Calculated mean nearest-neighbour distance and density of states near the Fermi level of 11 crystals of two elements are collected in the table. All values were obtained with LAK in VASP 6.6.1.

```
crystal     structure  mean nearest-neighbour distance (Å)  DOS within 0.2 eV of the Fermi level (states/eV per atom)
CaSi2       CdI2 type                                 2.61                                                      0.120
Ti2O        CdI2 type                                 2.17                                                      0.321
NbB2           P6/mmm                                 2.03                                                      0.341
NbGe            P2_13                                 2.62                                                      0.364
Al2Pt    antifluorite                                 2.56                                                      0.374
CaAl2          I4/mmm                                 2.92                                                      0.375
W3Mo2          I4/mmm                                 2.76                                                      0.436
WMo5             C2/m                                 2.76                                                      0.492
ZrMo2     cubic Laves                                 2.88                                                      0.508
VAu            P4/nmm                                 2.70                                                      0.662
TaRu3      Cu3Au type                                 2.78                                                      1.099
```

The density of states near the Fermi level mostly increases together with the mean nearest-neighbour distance. Compared with VAu, CaAl2 has a larger mean nearest-neighbour distance (2.92 Å against 2.70 Å) but a lower density of states near the Fermi level (0.375 states/eV per atom against 0.662 states/eV per atom), contrary to the trend.

A further exception involves CaSi2 and NbB2: CaSi2 has the larger mean nearest-neighbour distance (2.61 Å against 2.03 Å for NbB2), while its density of states near the Fermi level (0.120 states/eV per atom) is lower than that of NbB2 (0.341 states/eV per atom). Of the crystals in the table, TaRu3 has the highest density of states near the Fermi level (1.099 states/eV per atom) and CaSi2 the lowest density of states near the Fermi level (0.120 states/eV per atom). Although their mean nearest-neighbour distance is almost equal, at 2.76 Å for WMo5 and 2.78 Å for TaRu3, the two differ clearly in density of states near the Fermi level: 0.492 states/eV per atom against 1.099 states/eV per atom.